Here we have 10 crystals of three elements. For each one the table gives the Young's modulus, bulk modulus and minimum optical phonon frequency. These are calculated values, from PET-OMat-S runs in UPET.

| crystal | structure | Young's modulus (GPa) | bulk modulus (GPa) | min. optical phonon at Γ (cm⁻¹) |
|---|---|---|---|---|
| LiAlTe2 | R3m | 28.33 | 25.9 | 36 |
| Ga3InSb4 | P3m1 | 57.89 | 40.6 | 29 |
| Zn2HgS3 | I-4m2 | 68.74 | 60.8 | 36 |
| TaNiSi2 | Pmm2 | 133.72 | 163.9 | 45 |
| CuAgRu | P3m1 | 160.01 | 162.2 | 75 |
| RuWO5 | Amm2 | 224.84 | 186.4 | 99 |
| ScTaO4 | I4_1md | 235.14 | 192.8 | 90 |
| KBO2 | Fd-3m | 242.77 | 149.1 | -133 |
| Hf2SiC3 | Cm | 257.74 | 186.2 | 127 |
| NbAl3C4 | Cmmm | 282.84 | 210.9 | 136 |

For NbAl3C4 the minimum optical phonon frequency is 136 cm⁻¹. No crystal in the table goes above that. For KBO2 it is -133 cm⁻¹, and none goes below. Now compare bulk modulus and minimum optical phonon frequency. Crystals with a higher bulk modulus mostly have a higher minimum optical phonon frequency as well. This is a tendency, not a strict rule. Here is a case that breaks the rule. KBO2 has a bulk modulus of 149.1 GPa, LiAlTe2 one of 25.9 GPa. So the bulk modulus is higher for KBO2. Its minimum optical phonon frequency is -133 cm⁻¹, though, and that is lower than 36 cm⁻¹ for LiAlTe2. ScTaO4 and Hf2SiC3 likewise go against the tendency. With 192.8 GPa, ScTaO4 has a higher bulk modulus than Hf2SiC3, which has 186.2 GPa. But the minimum optical phonon frequency of ScTaO4 is lower: 90 cm⁻¹, compared with 127 cm⁻¹ for Hf2SiC3. Phonon frequencies should be real. Where the table shows a negative value, the frequency is in fact imaginary. That is the sign of a structure that is not stable in this form.